We calculate the longitudinal speed of sound, Debye temperature and Young's modulus of 10 crystals of space group Cm with PBEsol, running VASP 6.6.1, and collect the results in this table. The formula alone fixes the mean atomic mass, so this column is not a calculated result.

| crystal | mean atomic mass (u) | longitudinal speed of sound (km/s) | elastic Debye temperature (K) | Young's modulus (GPa) |
|---|---|---|---|---|
| Ag2HgSiTe3S | 107 | 2.79 | 149.20 | 31 |
| Tl2Bi2TeSe3 | 149 | 2.88 | 172.88 | 55 |
| In2Se2S | 84 | 2.85 | 173.21 | 32 |
| Cd4Se3S | 90 | 3.69 | 185.89 | 42 |
| Zn6Te5Se | 92 | 3.88 | 230.96 | 64 |
| AlGaIn2As3P | 73 | 4.78 | 302.93 | 88 |
| Al2Ga3AsP4 | 46 | 6.30 | 433.79 | 121 |
| Sc2GaInO6 | 37 | 5.81 | 443.39 | 125 |
| InAlN2 | 42 | 6.99 | 536.60 | 203 |
| AlGaB2N4 | 22 | 10.46 | 1000.63 | 408 |

- The table's highest Young's modulus belongs to AlGaB2N4 (408 GPa), its lowest to Ag2HgSiTe3S (31 GPa).
- As a rule, though not without exceptions, the Young's modulus is higher where the longitudinal speed of sound is higher.
- The tendency does not hold for Cd4Se3S and Tl2Bi2TeSe3. Although Cd4Se3S has a higher longitudinal speed of sound (3.69 km/s, against 2.88 km/s for Tl2Bi2TeSe3), its Young's modulus of 42 GPa is lower than the 55 GPa of Tl2Bi2TeSe3.
- Averaged over the 4 crystals that contain aluminium, the Young's modulus comes to 205 GPa. The other crystals give a mean of 58 GPa.